The table lists the lattice parameter b, longitudinal speed of sound and minimum optical phonon frequency of 8 crystals of space group P2_1. All values were calculated with PET-MAD-S 1.6 in UPET.

```
crystal    b (Å)  longitudinal speed of sound (km/s)  min. optical phonon at Γ (cm⁻¹)
Pt2PN3    5.0879                                5.99                           136.53
HfWO4     5.1430                                5.42                           114.24
Ru2SiGe   4.7897                                5.21                           114.38
LiAgGeS3  6.3061                                4.13                            37.86
Ge5Pb     6.1878                                3.56                            37.65
GePb3C2   6.6604                                3.53                            37.12
Pt2BiN3   6.0010                                3.50                            46.02
Pd2SiGe   4.7318                                3.42                            63.12
```

Crystals with a larger lattice parameter b tend to have a lower minimum optical phonon frequency. Not every crystal fits. Pt2PN3 has the larger lattice parameter b (5.0879 Å, against 4.7318 Å for Pd2SiGe) but the higher minimum optical phonon frequency (136.53 cm⁻¹, against 63.12 cm⁻¹). Ru2SiGe and Pd2SiGe have nearly the same lattice parameter b, 4.7897 Å and 4.7318 Å, but clearly different minimum optical phonon frequencies: 114.38 cm⁻¹ and 63.12 cm⁻¹.